**Table of shear modulus, bulk modulus, density and formation energy for crystals of space group P-43m**

Below are calculated values of the shear modulus, bulk modulus, density and formation energy for 11 crystals of space group P-43m. The method is MACE-MPA-0+D3(BJ), and the program is MACE.

```
crystal	shear modulus (GPa)	bulk modulus (GPa)	density (g/cm³)	formation energy (eV/atom)
Ga3InSb4	22	51.5	5.58	-0.09
NaSrIn3P4	11	52.8	3.90	-0.27
Al4AsN3	50	161.6	3.70	-0.87
B4P3N	80	149.4	3.06	-0.30
ZrTi3Ni4Ge4	74	154.1	6.98	-0.68
Ti4Ni4Si3Ge	75	157.3	5.74	-0.72
La4Pt4BiSb3	30	97.4	10.21	-1.12
Hf3SnO8	46	229.5	9.76	-3.27
Hf3SiO8	95	245.9	9.18	-3.58
Zn3CdS4	25	72.6	4.36	-0.81
NbAg3Se4	10	27.2	5.28	-0.31
```

The bulk modulus and the shear modulus tend to rise together. Where the bulk modulus is higher, the shear modulus is mostly higher too. Hf3SnO8 and B4P3N go against this tendency. The bulk modulus of Hf3SnO8 is higher, 229.5 GPa against 149.4 GPa. Yet its shear modulus is lower, 46 GPa against 80 GPa.